Films that contain chlorine: electron affinity, minimum direct gap and surface energy

In this experiment the electron affinity, minimum direct gap and surface energy of 8 films that contain chlorine were computed with r2SCAN, and VASP was used for all runs. The table collects the results.

| crystal | crystal structure | film | electron affinity (eV) | minimum direct gap (eV) | surface energy (J/m²) |
|---|---|---|---|---|---|
| CuCl(110) | zinc blende | 5.6 Å | 3.7 | 2.0 | 0.02 |
| TlCl(001) | rock salt | 19.0 Å | 2.5 | 3.2 | 0.08 |
| Cs2TeCl6(111) | Fm-3m | 6.0 Å | 3.1 | 3.3 | 0.08 |
| ThCl4(110) | I4_1/amd | 14.9 Å | 4.4 | 4.1 | 0.30 |
| KCl(110) | rock salt | 6.6 Å | 1.0 | 4.9 | 0.31 |
| SrCaPCl(110) | P4/mmm | 15.2 Å | 2.5 | 0.9 | 0.34 |
| BaClF(100) | P4/nmm | 6.5 Å | 0.7 | 5.3 | 0.53 |
| YClO(100) | P4/nmm | 5.8 Å | 1.8 | 4.7 | 0.97 |

As a rule, where the surface energy is higher, the electron affinity is smaller. The surface energy of ThCl4(110) is higher than that of TlCl(001), 0.30 J/m² compared with 0.08 J/m², and still its electron affinity is larger: 4.4 eV for ThCl4(110), 2.5 eV for TlCl(001). Of all crystals in the table, YClO(100) has the highest surface energy, at 0.97 J/m², and CuCl(110) the lowest, at 0.02 J/m².